Calculated density of states near the Fermi level and density for crystals of space group Cm

I ran rVV10 calculations in the unnamed plane-wave code on 12 crystals of space group Cm to get their density of states near the Fermi level and density. The table gives the results.

```
crystal       DOS within 0.2 eV of the Fermi level (states/eV per atom)  density (g/cm³)
NbMoTe4                                                             0.6              7.2
Ge2Pb2Te3Se3                                                        0.6              6.6
NbMoSe4                                                             0.6              6.4
NbWTe4                                                              0.6              8.0
PdWSe2S2                                                            0.5              6.8
ReSnSe2S2                                                           0.5              6.2
Sn2Pb2Te3Se3                                                        0.5              6.7
NbW2S6                                                              0.3              6.4
TaWMoS6                                                             0.3              6.4
AlInSbN                                                             0.3              5.4
WGeSe2S2                                                            0.2              5.9
ZrHfTeS3                                                            0.1              5.4
```

There is a tendency for the density of states near the Fermi level to be higher in crystals whose density is higher, but it does not hold for every pair. An exception I find is PdWSe2S2, whose density (6.8 g/cm³) is higher than that of NbMoSe4 (6.4 g/cm³) while its density of states near the Fermi level (0.5 states/eV per atom) is lower than that of NbMoSe4 (0.6 states/eV per atom). Averaged over the 4 crystals that contain niobium, the density is 7.0 g/cm³. For the rest it is 6.2 g/cm³.

These results say nothing about whether each crystal can actually be made, and some exist only on paper.